### Table of transverse speed of sound, volume per atom and bulk modulus: crystals that contain scandium

The table below lists the transverse speed of sound, volume per atom and bulk modulus of 9 crystals that contain scandium, which I calculated with PBEsol in VASP.

| crystal | structure | transverse speed of sound (km/s) | volume per atom (Å³) | bulk modulus (GPa) |
|---|---|---|---|---|
| K2NaScF6 | Fm-3m | 2.962 | 15.142 | 44.0 |
| Y3ScSb4 | Pm-3m | 2.510 | 27.706 | 66.1 |
| Sc4Sb3P | Pm-3m | 2.864 | 23.004 | 77.3 |
| Sc4SbAs3 | Pm-3m | 3.102 | 21.093 | 85.2 |
| Sc2NiPdSb2 | P-4m2 | 2.915 | 19.583 | 112.9 |
| Y3Sc2AlN6 | P2/m | 4.786 | 12.323 | 185.6 |
| ScIn2N3 | Immm | 3.820 | 12.153 | 188.9 |
| Sc3AlIr4 | Im-3m | 2.696 | 15.461 | 198.3 |
| Sc3Al2N5 | Immm | 6.157 | 10.094 | 227.1 |

Y3ScSb4 has the largest volume per atom in the table, 27.706 Å³, and Sc3Al2N5 has the smallest volume per atom, 10.094 Å³. As a rule in this table, a larger volume per atom goes together with a lower transverse speed of sound. One pair that does not fit is Sc4SbAs3 (volume per atom 21.093 Å³, transverse speed of sound 3.102 km/s) and Sc3AlIr4 (volume per atom 15.461 Å³, transverse speed of sound 2.696 km/s). The volume per atom of Sc4SbAs3 is larger, and still its transverse speed of sound is higher. Averaged over the 4 crystals that contain antimony, the volume per atom is 22.846 Å³. For the rest it is 13.035 Å³.